Listed below are the Debye temperature, formation energy and longitudinal speed of sound of 18 crystals of space group R-3m, as calculated in MACE with MACE-MPA-0.

```
crystal    elastic Debye temperature (K)  formation energy (eV/atom)  longitudinal speed of sound (km/s)
CdPbSe2                           180.88                     -0.5253                               3.183
AuSbO2                            176.05                     -0.7386                               3.379
AgW3                              269.56                      0.4743                               4.504
FeNi2Pt2                          305.43                     -0.0488                               4.662
TaNbGe2                           305.82                     -0.0224                               4.746
TaNb                              283.41                      0.1618                               4.873
Al2NiAg                           328.40                     -0.2076                               4.880
CoPt                              366.27                     -0.0362                               4.967
Nb2Co3Ag                          335.54                      0.1666                               5.236
Ta8C5                             377.98                     -0.6058                               5.291
Sc2AsSe                           387.03                     -1.5409                               5.336
Ta2Al3Pt                          394.98                     -0.5661                               5.477
Y2In3N5                           449.19                     -0.5255                               5.817
CaZrP2                            455.42                     -1.2769                               6.332
LuZrN2                            576.54                     -1.8718                               6.652
Zr6NbN7                           584.24                     -1.6366                               7.545
YSc2Al2N5                         769.92                     -1.5069                               8.924
TiSi5N8                          1163.31                     -0.9806                              12.060
```

The formation energy and the Debye temperature tend to move in opposite directions: crystals with a higher formation energy mostly show a lower Debye temperature. The tendency does not hold for CoPt and AuSbO2. The formation energy is -0.0362 eV/atom for CoPt and -0.7386 eV/atom for AuSbO2, but the Debye temperature of CoPt, 366.27 K, is higher than the 176.05 K of AuSbO2. A further exception is found for Nb2Co3Ag and CdPbSe2. Although Nb2Co3Ag has the higher formation energy (0.1666 eV/atom against -0.5253 eV/atom), its Debye temperature of 335.54 K is higher than that of CdPbSe2, which is 180.88 K. Of the crystals in the table, AgW3 has the highest formation energy (0.4743 eV/atom) and LuZrN2 the lowest (-1.8718 eV/atom). Averaged over the 3 crystals that contain zirconium, the formation energy is -1.5951 eV/atom. For the others, the mean is -0.4335 eV/atom.